This page gives calculated band gaps for 13 crystals that contain phosphorus. The calculations were done in CP2K at the rev-vdW-DF2 level. The structures used here come from an earlier relaxation with PBEsol. Keep in mind that the mean atomic mass is worked out from the formula alone.

| crystal | structure | mean atomic mass (u) | band gap (eV) |
|---|---|---|---|
| ScPO4 | I4_1/amd | 23 | 4.608 |
| Ga2AsP | Ima2 | 61 | 0.913 |
| Ta2Mo2AsP3 | Cm | 90 | 0.000 |
| Al2GaInP4 | Pm | 45 | 1.343 |
| MgAlPO5 | P2_1/c | 20 | 4.942 |
| TaNb5As2P4 | Imm2 | 77 | 0.000 |
| Ga2AsP | P-4m2 | 61 | 0.959 |
| SnPBr | Cm | 77 | 0.303 |
| Ga2InB2P5 | I-4m2 | 43 | 0.455 |
| TaNbAs2P2 | Cm | 81 | 0.000 |
| AlGa2In3P6 | P3m1 | 58 | 0.681 |
| LaPO4 | I4_1/amd | 39 | 5.629 |
| Al2AsP | R3m | 40 | 1.429 |

If we split the table, the 3 crystals that contain oxygen average 5.060 eV in band gap, and the remaining ones 0.608 eV. On the whole, the band gap and the mean atomic mass move in opposite directions: a larger band gap tends to come with a lower mean atomic mass. The trend breaks for Ga2AsP (P-4m2) and Ga2InB2P5. Ga2AsP (P-4m2) has a band gap of 0.959 eV and Ga2InB2P5 one of 0.455 eV, yet the mean atomic mass is 61 u for Ga2AsP (P-4m2) and 43 u for Ga2InB2P5, so higher for Ga2AsP (P-4m2).